### Computed values for films with (11-20) faces that contain phosphorus: ionisation energy, minimum direct gap and electron affinity

For 9 films with (11-20) faces that contain phosphorus, the ionisation energy, minimum direct gap and electron affinity were calculated with PBE, using GPAW, and are collected in the table below. All crystal structures had first been relaxed with LDA, and the calculations start from these.

\begin{tabular}{lrrrrr}
\hline
crystal & crystal structure & film & ionisation energy (eV) & minimum direct gap (eV) & electron affinity (eV) \\
\hline
Ga3SbP2(11-20) & P3m1 & 6.0 Å & 5.096 & 0.3 & 4.861 \\
Ga3AsP2(11-20) & P3m1 & 5.8 Å & 5.241 & 0.6 & 4.968 \\
In3AsP2(11-20) & P3m1 & 6.3 Å & 5.009 & 0.8 & 4.499 \\
InCuPI(11-20) & R3m & 18.6 Å & 4.859 & 0.9 & 3.965 \\
Ga4BiSbP2(11-20) & – & 8 Å, Bi at the surface & 4.575 & 1.2 & 3.741 \\
Ga4SbAsP2(11-20) & – & 8 Å, As at the surface & 5.014 & 1.2 & 4.043 \\
Ga2SbP(11-20) & – & 8 Å, Sb at the surface & 4.856 & 1.3 & 3.978 \\
GaBP2(11-20) & R3m & 3.5 Å & 5.473 & 1.6 & 3.879 \\
AlInAsP(11-20) & R3m & 8.1 Å & 5.203 & 1.7 & 3.892 \\
\hline
\end{tabular}

With 1.7 eV, the minimum direct gap of AlInAsP(11-20) is the largest in the table. The minimum direct gap of Ga3SbP2(11-20), 0.3 eV, is the smallest. On the whole, the electron affinity and the minimum direct gap move in opposite directions: where the electron affinity is larger, the minimum direct gap is mostly smaller. The trend does not hold for AlInAsP(11-20) and Ga4BiSbP2(11-20). Although AlInAsP(11-20) has the larger electron affinity, 3.892 eV compared with 3.741 eV, its minimum direct gap of 1.7 eV is larger than that of Ga4BiSbP2(11-20), 1.2 eV.